Effective electron mass and minimum direct gap calculated for crystals that contain indium

Using GPAW 26.7.0, the effective electron mass and minimum direct gap of the 8 crystals that contain indium collected in this table were computed with PBEsol+D3(BJ). The mean atomic mass is not a calculated result but follows directly from the chemical formula.

```
crystal           electron mass (mₑ)  minimum direct gap (eV)  mean atomic mass (u)
AlIn2AsP2 (P3m1)                0.08                     0.78                    66
GaInS2 (R3m)                    0.15                     0.97                    62
GaInS2 (P-6m2)                  0.15                     0.99                    62
Ga2InP3 (P3m1)                  0.10                     1.06                    58
RbCaInP2 (P-4m2)                0.21                     1.09                    60
AlInCu2O4 (P2/m)                0.56                     1.22                    42
InHF2 (P4/mmm)                  0.28                     2.22                    38
NaInCl4 (R-3m)                  0.43                     2.49                    47
```

With 0.56 mₑ, AlInCu2O4 shows the largest effective electron mass in the table, while the smallest effective electron mass, 0.08 mₑ, belongs to AlIn2AsP2. There is a general tendency for the effective electron mass to be larger where the minimum direct gap is larger. An exception is Ga2InP3: its minimum direct gap (1.06 eV) is larger than that of GaInS2 (R3m) (0.97 eV), yet its effective electron mass, 0.10 mₑ, is smaller than that of GaInS2 (R3m) (0.15 mₑ). A mean effective electron mass of 0.13 mₑ is found for the 3 entries that contain phosphorus, while the remaining entries give 0.31 mₑ. Calculations of this kind do not show whether all of these crystals can be made, and some of them exist only on paper.